### Exercise: volume per atom and longitudinal speed of sound for a set of crystals of space group Pmm2

Here 8 crystals of space group Pmm2 are set out with their volume per atom and longitudinal speed of sound. None of these figures is measured: each was computed with PBEsol in GPAW 26.7.0.

| crystal | volume per atom (Å³) | longitudinal speed of sound (km/s) |
|---|---|---|
| NbVN2 | 9.558 | 9.41 |
| Si3SnC4 | 11.586 | 9.40 |
| Al4As3P | 22.324 | 6.21 |
| NaYSO | 22.324 | 3.65 |
| Ga4SbAs3 | 24.335 | 4.61 |
| GeSnTeSe | 27.336 | 3.50 |
| Cd4TeSeS2 | 27.565 | 3.72 |
| Mg3CdTe2SeS | 28.765 | 3.98 |

At one end of the range of volumes per atom stands Mg3CdTe2SeS, with 28.765 Å³. At the other end is NbVN2, with 9.558 Å³. Crystals with a larger volume per atom tend, on the whole, to have a lower longitudinal speed of sound.

This does not hold for every pair. Although the volume per atom of Mg3CdTe2SeS (28.765 Å³) is larger than that of NaYSO (22.324 Å³), the longitudinal speed of sound of Mg3CdTe2SeS is higher: 3.98 km/s against 3.65 km/s. Of the crystals listed, 3 contain selenium. Their mean volume per atom is 27.889 Å³, against 18.025 Å³ for the others.